For 16 crystals of two elements, minimum direct gap and effective electron mass were calculated with PBEsol in Quantum ESPRESSO, and the table gives the results. The mean atomic masses are fixed by the formulas and were not calculated.

| crystal | mean atomic mass (u) | minimum direct gap (eV) | electron mass (mₑ) |
|---|---|---|---|
| WSe3 (P4/ncc) | 105 | 0.464 | 0.320 |
| PbF2 (fluorite) | 82 | 4.467 | 0.677 |
| K2Te (antifluorite) | 69 | 2.253 | 0.293 |
| CaBr2 (rutile) | 67 | 4.352 | 0.780 |
| Ta2O5 (Pbam) | 63 | 2.996 | 0.701 |
| Si5Ge9 (R3m) | 57 | 0.545 | 0.251 |
| SnO2 (P3_221) | 50 | 1.769 | 0.310 |
| GeO2 (Pbca) | 35 | 2.018 | 0.233 |
| GeO2 (P6_222) | 35 | 3.295 | 0.389 |
| ZnF2 (P6_222) | 34 | 4.199 | 0.598 |
| SiS2 (P6_222) | 31 | 1.976 | 0.311 |
| TiO2 (P6_3/mmc) | 27 | 3.371 | 0.990 |
| Li3As (Fm-3m) | 24 | 2.463 | 0.412 |
| SiC (wurtzite) | 20 | 3.856 | 0.352 |
| SiC5 (P3m1) | 15 | 3.063 | 0.416 |
| Li2O (Pn-3m) | 10 | 3.184 | 0.540 |

Crystals with a larger minimum direct gap mostly have a larger effective electron mass as well. SiC and Ta2O5 go against this tendency. The minimum direct gap of SiC is 3.856 eV and that of Ta2O5 is 2.996 eV, but the effective electron mass of SiC, 0.352 mₑ, is smaller than that of Ta2O5, 0.701 mₑ. At the ends of the effective electron mass range stand GeO2 (Pbca), with 0.233 mₑ, and TiO2, with 0.990 mₑ. For the 3 crystals that contain germanium, the effective electron mass averages 0.291 mₑ. The remaining crystals average 0.515 mₑ.